### Crystals of space group Amm2 that contain oxygen: band gaps

We calculated band gaps for 7 crystals of space group Amm2 that contain oxygen with vdW-DF-cx, using VASP 6.6.1, and put the results in the table below. The structures themselves were relaxed beforehand with PBEsol. Just to be clear, the mean atomic mass comes from the formula, not from the calculations.

| crystal | band gap (eV) | mean atomic mass (u) |
|---|---|---|
| ZrTi3O8 | 2.8 | 30 |
| ZrHfTi2O8 | 2.4 | 41 |
| TiWO5 | 0.0 | 45 |
| ZrHf2TiO8 | 2.7 | 52 |
| ZrHf2NbO8 | 0.0 | 56 |
| ZrHf3O8 | 4.4 | 63 |
| HfWO5 | 0.0 | 63 |

Sorting by mean atomic mass doesn't put band gap in any recognisable order here.